## Results for crystals that contain iron: degree of spin polarisation near the Fermi level, density of states near the Fermi level and net spin moment per atom

This table gives calculated values of the degree of spin polarisation near the Fermi level, density of states near the Fermi level and net spin moment per atom for 11 crystals that contain iron. All values come from WC calculations run in FLEUR. The crystal structures were relaxed beforehand with PBEsol, a different method from the one used for these calculations.

| crystal | structure | degree of spin polarisation (%) | DOS within 0.2 eV of the Fermi level (states/eV per atom) | net moment per atom (μB) |
|---|---|---|---|---|
| FeAgO2 | R-3m | 90.59 | 0.838 | 0.26 |
| FeCoPt | P3m1 | 62.55 | 1.187 | 1.53 |
| NbFeCo3Cu3 | P-4m2 | 62.27 | 0.606 | 0.57 |
| FeNiPt2 | P2/m | 59.13 | 0.938 | 1.07 |
| FeGe | P6/mmm | 55.72 | 0.752 | 0.64 |
| MnFe | CsCl type | 53.90 | 1.126 | 1.50 |
| MnFePdPt | Cmmm | 38.48 | 0.989 | 1.78 |
| CrFe3 | P4/mmm | 34.84 | 1.016 | 1.42 |
| Zn2CrFe | P4/mmm | 28.27 | 0.764 | 1.25 |
| GaFe3P | Pm-3m | 23.98 | 0.663 | 1.05 |
| Zn2FeW | P4/mmm | 2.73 | 0.485 | 0.65 |

The density of states near the Fermi level ranges from 0.485 states/eV per atom for Zn2FeW to 1.187 states/eV per atom for FeCoPt. In most cases, the crystals whose density of states near the Fermi level is higher are also those whose net spin moment per atom is larger.

FeAgO2 and GaFe3P go against this tendency. The density of states near the Fermi level is 0.838 states/eV per atom for FeAgO2 and 0.663 states/eV per atom for GaFe3P, so it is higher for FeAgO2, but the net spin moment per atom of FeAgO2 is smaller: 0.26 μB compared with 1.05 μB. MnFe is another exception. Its density of states near the Fermi level of 1.126 states/eV per atom is higher than the value of 0.989 states/eV per atom for MnFePdPt, yet its net spin moment per atom, 1.50 μB, is smaller than that of MnFePdPt (1.78 μB). FeGe (density of states near the Fermi level 0.752 states/eV per atom, net spin moment per atom 0.64 μB) and Zn2CrFe (density of states near the Fermi level 0.764 states/eV per atom, net spin moment per atom 1.25 μB) show that two crystals with nearly equal density of states near the Fermi level can differ clearly in net spin moment per atom. Averaged over the 3 crystals that contain platinum, the density of states near the Fermi level comes to 1.038 states/eV per atom. The other crystals average 0.781 states/eV per atom.